For each of 9 crystals of space group Pm-3m, the table gives the lattice parameter a and elastic constant C11 as calculated with LDA in GPAW.

| crystal | a (Å) | C11 (GPa) |
|---|---|---|
| CaB6 | 4.09 | 462 |
| LaB6 | 4.10 | 513 |
| Ti3InC | 4.16 | 341 |
| ScAg3C | 4.25 | 221 |
| Ta3InC | 4.27 | 258 |
| Sc3InC | 4.45 | 248 |
| Ca3SbN | 4.75 | 149 |
| Ca3BiN | 4.79 | 140 |
| Ca3PCl3 | 5.54 | 121 |

As a tendency, a higher elastic constant C11 goes with a smaller lattice parameter a. LaB6 and CaB6 run against this: LaB6 has the higher elastic constant C11 (513 GPa against 462 GPa), yet its lattice parameter a is larger, 4.10 Å against 4.09 Å.